### Crystals that contain fluorine compared by minimum direct gaps

The table lists the minimum direct gaps of 8 crystals that contain fluorine, calculated with G0W0@PBE in ABINIT. Structural relaxation was done separately, with LDA. No calculation is needed for the mean atomic mass, which the formula fixes.

```
crystal  structure  minimum direct gap (eV)  mean atomic mass (u)
CaF2      fluorite                    11.30                    26
MgZnF4        Cmmm                     9.16                    28
SrF2      fluorite                    10.67                    42
SrClF       P4/nmm                     8.77                    47
CdF2      fluorite                     6.50                    50
RbF      rock salt                     9.54                    52
SnF2      fluorite                     5.10                    52
PbF2      fluorite                     6.61                    82
```

Crystals with a larger minimum direct gap tend to have a lower mean atomic mass. RbF runs against this trend: its minimum direct gap is larger than that of SrClF (9.54 eV against 8.77 eV), yet its mean atomic mass, at 52 u, is higher than the 47 u of SrClF. The minimum direct gap of CdF2 is 6.50 eV and that of PbF2 is 6.61 eV, nearly equal, but the mean atomic masses differ clearly, 50 u versus 82 u.